Crystals of space group C2: band gaps

The table below holds 10 crystals of space group C2. Its columns give the band gaps. The values come from calculations with LDA in GPAW 26.7.0. The atomic positions and cells had already been relaxed with PBEsol. The column for mean atomic mass comes from the chemical formula alone.

| crystal | band gap (eV) | mean atomic mass (u) |
|---|---|---|
| TaNb3N4 | 0.34 | 64.5 |
| AlGa2In3Sb6 | 0.00 | 103.5 |
| Si2CO6 | 6.17 | 18.2 |
| PtSn3Se2S6 | 0.71 | 75.1 |
| AgAsO2 | 2.22 | 53.7 |
| AgAuSn3 | 0.00 | 132.2 |
| CrSiPb | 0.00 | 95.8 |
| AlB2BiO6 | 4.01 | 35.4 |
| CdHgSnSe2S2 | 0.66 | 93.4 |
| K4TiCO6 | 3.50 | 26.0 |

Consider the 4 crystals that contain oxygen. Their band gap averages 3.98 eV. For all other crystals, the average is 0.29 eV. The mean atomic mass and the band gap tend to move in opposite directions. A higher mean atomic mass mostly comes with a smaller band gap. One exception is PtSn3Se2S6 against TaNb3N4. PtSn3Se2S6 has the higher mean atomic mass (75.1 u against 64.5 u). Yet its band gap is larger: 0.71 eV against 0.34 eV.